The table lists the band gaps of 11 crystals that contain sulfur, calculated with Hartree-Fock in VASP. These calculations started from structures that had already been relaxed with r2SCAN. The mean atomic mass followed from the formula and was not part of the calculated results.

```
crystal         structure  band gap (eV)  mean atomic mass (u)
In8Ge2Sb4SeS         Amm2           5.36                 103.9
Hf3SnS8                P2           6.77                  75.9
In4Cu4Se7S           Imm2           7.30                  81.1
InS                  Pnnm           8.00                  73.4
CuInS2              I-42d           8.03                  60.6
Ca2SO                Pmma           8.24                  32.1
Ba2SO                Pmma           8.29                  80.7
Sc4Cu4Se7S           Imm2           8.72                  63.7
Al4Cu4Se7S           Imm2           8.82                  59.2
Zn2CdS3              Imm2           9.42                  56.6
ZnS           zinc blende          10.28                  48.7
```

At 10.28 eV, ZnS showed the largest band gap of the table. In8Ge2Sb4SeS showed the smallest band gap, at 5.36 eV. Mean atomic mass and band gap tended to move in opposite directions: where the mean atomic mass was higher, the band gap was mostly smaller. One exception was Al4Cu4Se7S: its mean atomic mass was higher than that of Ca2SO (59.2 u against 32.1 u), yet its band gap was larger (8.82 eV against 8.24 eV).